Table of maximum gap near the Fermi level and defect formation energy for point defects in crystals that contain tellurium

This section records the maximum gap near the Fermi level and defect formation energy calculated for 13 point defects in crystals that contain tellurium. All values came from r2SCAN calculations carried out in VASP.

```
crystal      crystal structure                                             defect  max. gap near the Fermi level (eV)  defect formation energy (eV)
HgTe                  wurtzite                       Te vacancy, cell of 35 atoms                                0.24                           1.7
Zn3Cd3Te5Se               P3m1         Te vacancy (site 4 of 5), cell of 35 atoms                                0.78                           2.6
SrGa2Te4                  Cccm         Te vacancy (site 1 of 2), cell of 27 atoms                                0.74                           2.1
Pb7TeSeS5                  R3m                  Cu interstitial, cell of 43 atoms                                0.76                           1.3
Ga2In2Te5S                  Cm        Te vacancy (next to 2 In), cell of 29 atoms                                0.23                           0.9
Zn4TeSe3                 P-43m                Te-on-Se antisite, cell of 32 atoms                                1.59                           0.6
AgInTe2                  I-42d                       Te vacancy, cell of 31 atoms                                0.69                           2.0
Cd5Te2SeS2                 R3m  Se-on-Te antisite (site 1 of 2), cell of 30 atoms                                0.41                          -0.5
MgPbTeSe                   R3m                Te-on-Mg antisite, cell of 28 atoms                                0.76                           3.4
Rb2TeBr6                 Fm-3m                       Br vacancy, cell of 35 atoms                                0.81                           1.7
Zn5TeSe3S                 Imm2         Zn vacancy (site 2 of 5), cell of 29 atoms                                0.91                           2.5
MgZnCd2TeS3                 Pm                   S interstitial, cell of 33 atoms                                1.35                           1.4
SnPb4TeSe4                 R3m         Pb vacancy (site 2 of 4), cell of 29 atoms                                0.79                           1.9
```

Knowing the defect formation energy of a crystal in this table gave little indication of its maximum gap near the Fermi level. A mean maximum gap near the Fermi level of 1.16 eV was found for the 4 crystals that contain zinc, against 0.60 eV for the rest. The defects considered here were neutral. Their energies were calculated for atoms exchanged with the pure elements.